# Point defects in crystals that contain niobium: substitution energy and maximum gap near the Fermi level

Listed are 8 point defects in crystals that contain niobium and their substitution energy and maximum gap near the Fermi level. The calculations used PBEsol and were carried out in the unnamed code.

| crystal | crystal structure | defect | substitution energy (eV) | max. gap near the Fermi level (eV) |
|---|---|---|---|---|
| LiNbO2 | P6_3/mmc | Se-doped, cell of 32 atoms | 5.089 | 1.50 |
| Li2TaNbO6 | R3 | Mo-doped, cell of 40 atoms | 3.848 | 2.54 |
| LiNb3O8 | Cmcm | Pb-doped, cell of 48 atoms | 2.309 | 2.48 |
| MgTaNbO6 | P-42_1m | Zr-doped, cell of 36 atoms | 0.308 | 2.68 |
| ScNbO4 | P2/c | Y-doped, cell of 24 atoms | −0.162 | 3.56 |
| KNbO3 | R3m | Ta-doped, cell of 45 atoms | −0.653 | 2.15 |
| LiNbO3 | R3c | Ca-doped, cell of 40 atoms | −0.942 | 2.95 |
| K2NbSbO6 | Pmm2 | Sr-doped, cell of 40 atoms | −3.046 | 0.48 |

Knowing the maximum gap near the Fermi level of a crystal here says little about its substitution energy. The mean substitution energy is 2.576 eV for the 4 crystals that contain lithium and −0.888 eV for all others.

Defect energies are for neutral defects, with atoms exchanged with the pure elements.